The table below lists 8 films with (10-10) faces that contain ruthenium with their density of states near the Fermi level and surface energy. All of these values come from PBEsol calculations run in the unnamed code.

\begin{tabular}{lrrrr}
\hline
crystal & crystal structure & film & DOS within 0.2 eV of the Fermi level (states/eV per atom) & surface energy (J/m²) \\
\hline
Ru(10-10) & hcp & 9.3 Å & 1.3 & 3.45 \\
IrRu(10-10) & P-3m1 & 7.0 Å & 1.2 & 3.12 \\
TiNbAl2Ru4(10-10) & R-3m & 5.0 Å & 0.8 & 3.01 \\
Co3IrRu2(10-10) & P-3m1 & 9.1 Å & 1.3 & 2.85 \\
Ru2B3(10-10) & P6\_3/mmc & 10.0 Å & 0.3 & 2.83 \\
Al4NiIr2Ru(10-10) & R-3m & 4.8 Å & 0.7 & 2.56 \\
ZrRuAs(10-10) & P-62m & 17.0 Å & 0.7 & 2.31 \\
Al2Ru(10-10) & CdI2 type & 4.9 Å & 0.6 & 1.70 \\
\hline
\end{tabular}

- The surface energy and the density of states near the Fermi level mostly go up together here. Where the surface energy is higher, the density of states near the Fermi level is usually higher too.
- Ru2B3(10-10) and ZrRuAs(10-10) go against the trend. Ru2B3(10-10) has the higher surface energy of the two (2.83 J/m² versus 2.31 J/m²), but its density of states near the Fermi level of 0.3 states/eV per atom is lower than the 0.7 states/eV per atom we get for ZrRuAs(10-10).
- For Co3IrRu2(10-10) and Ru2B3(10-10) the surface energy is almost equal, 2.85 J/m² versus 2.83 J/m². The density of states near the Fermi level is not: 1.3 states/eV per atom versus 0.3 states/eV per atom.
- The 3 crystals that contain iridium have a mean density of states near the Fermi level of 1.1 states/eV per atom. For the rest, the mean is 0.7 states/eV per atom.